**Crystals of space group C2/m: effective electron mass, mean nearest-neighbour distance and density**

This table covers 13 crystals of space group C2/m. For each crystal it gives the effective electron mass, mean nearest-neighbour distance and density. The values come from calculations with r2SCAN+D3(BJ) in the unnamed plane-wave code.

| crystal | electron mass (mₑ) | mean nearest-neighbour distance (Å) | density (g/cm³) |
|---|---|---|---|
| BiI | 0.204 | 3.0803 | 6.820 |
| BiBr | 0.223 | 2.9398 | 6.843 |
| LiAsI4 | 0.455 | 2.8834 | 4.885 |
| BiCl | 0.214 | 2.8305 | 6.462 |
| TiGeTe6 | 0.244 | 2.7839 | 6.205 |
| HfSn2Se2S4 | 0.909 | 2.5931 | 5.349 |
| Hg3Bi2S2Cl8 | 1.443 | 2.5855 | 5.677 |
| Pt2Sn3S10 | 0.707 | 2.4661 | 5.420 |
| Ga2Se2S3 | 0.261 | 2.3573 | 4.106 |
| Ba3MoO6 | 0.873 | 2.1401 | 6.007 |
| KZr2BiO6 | 1.402 | 2.0940 | 4.834 |
| Sn2O3 | 0.360 | 2.0717 | 6.005 |
| H4C9SN2 | 1.731 | 1.2440 | 1.698 |

No crystal in the table has an effective electron mass above that of H4C9SN2, which is 1.731 mₑ. No crystal has one below that of BiI, which is 0.204 mₑ. As a rule, a higher density goes with a smaller effective electron mass in this table.

Not every pair follows the trend. For Hg3Bi2S2Cl8, the density is 5.677 g/cm³ and the effective electron mass is 1.443 mₑ. For Ga2Se2S3, they are 4.106 g/cm³ and 0.261 mₑ. So Hg3Bi2S2Cl8 has the higher density but the larger effective electron mass. A similar density does not mean a similar effective electron mass. LiAsI4 and KZr2BiO6 show this. Their densities are 4.885 g/cm³ and 4.834 g/cm³, their effective electron masses 0.455 mₑ and 1.402 mₑ. Look at BiCl 0.214 mₑ, BiBr 0.223 mₑ, BiI 0.204 mₑ. Going down the group, the effective electron mass neither rises nor falls throughout.